The following table holds maximum atomic spin moment and density of states near the Fermi level of 6 boron-doped crystals, as computed with PBE in VASP.

```
crystal,crystal structure,defect,max. spin moment of an atom (μB),DOS within 0.4 eV of the Fermi level (states/eV per atom)
Mn2P,P-62m,"B-doped, cell of 27 atoms",2.6,0.8
TaCrMoC3,P3m1,"B-doped, +1% biaxial strain in the (0001) plane, cell of 24 atoms",1.3,0.5
VSi3C4,P3m1,"B-doped, cell of 32 atoms",0.6,0.3
Al4Co3Ni,Im-3m,"B-doped, cell of 32 atoms",0.3,0.5
CuO,P6_3mc,"B-doped, cell of 36 atoms",0.3,1.0
Al3CoAg2,P3m1,"B-doped, cell of 24 atoms",0.2,0.5
```

For this set, knowing the density of states near the Fermi level tells us little about the maximum atomic spin moment.